Calculated mean nearest-neighbour distance and transverse speed of sound of crystals that contain aluminium

Below you will find 10 crystals that contain aluminium, together with their mean nearest-neighbour distance and transverse speed of sound. These numbers were calculated using the unnamed code and r2SCAN+rVV10. Only the mean atomic mass column was not calculated in this way: it is taken from the formula.

| crystal | mean nearest-neighbour distance (Å) | mean atomic mass (u) | transverse speed of sound (km/s) |
|---|---|---|---|
| Al2O3 (R-3c) | 1.85 | 20.4 | 6.5 |
| Sc3AlN4 (Pmmm) | 2.16 | 27.2 | 6.3 |
| Al2O3 (R-3) | 1.84 | 20.4 | 6.1 |
| YAlO3 (cubic perovskite) | 1.99 | 32.8 | 5.4 |
| ScAlO3 (R3c) | 1.91 | 24.0 | 5.2 |
| NbAlO4 (Pbcn) | 1.88 | 30.6 | 4.9 |
| TaAlFe2 (Heusler) | 2.53 | 79.9 | 3.9 |
| Mg3Al (Cu3Au type) | 3.08 | 25.0 | 3.7 |
| GaAlAs2 (P-4m2) | 2.45 | 61.6 | 3.2 |
| CrAl3Cd2S8 (R-3m) | 2.43 | 43.9 | 3.1 |

In most cases, a crystal whose transverse speed of sound is higher has a smaller mean nearest-neighbour distance. Compared with NbAlO4, Sc3AlN4 has the higher transverse speed of sound (6.3 km/s against 4.9 km/s), yet its mean nearest-neighbour distance of 2.16 Å is larger than the 1.88 Å of NbAlO4.